Computed mean nearest-neighbour distance and formation energy in a set of crystals that contain molybdenum

This table holds calculated mean nearest-neighbour distance and formation energy for 9 crystals that contain molybdenum. The method was PBEsol, and the program Quantum ESPRESSO 7.5.

| crystal | structure | mean nearest-neighbour distance (Å) | formation energy (eV/atom) |
|---|---|---|---|
| MoTeO6 | P4mm | 1.850 | -1.3009 |
| Ag2MoO4 | spinel | 1.968 | -1.1577 |
| HfMoN2 | P312 | 2.203 | -1.1271 |
| Ti2Mo2C3 | R3m | 2.109 | -0.4102 |
| LaMoP3 | Ama2 | 2.443 | -0.4067 |
| NiMoP | P-62m | 2.418 | -0.3222 |
| TaW4Mo3 | Cmmm | 2.714 | -0.0367 |
| CuMo | P4/nmm | 2.547 | 0.2427 |
| Cd2MoC2 | Imm2 | 2.142 | 1.0024 |

The mean nearest-neighbour distance ranges from 1.850 Å for MoTeO6 to 2.714 Å for TaW4Mo3. As a tendency, the crystals whose formation energy is higher also show a larger mean nearest-neighbour distance. One departure from this concerns Cd2MoC2 and LaMoP3. Although the formation energy of Cd2MoC2 is higher, at 1.0024 eV/atom against -0.4067 eV/atom, its mean nearest-neighbour distance is smaller, at 2.142 Å against 2.443 Å.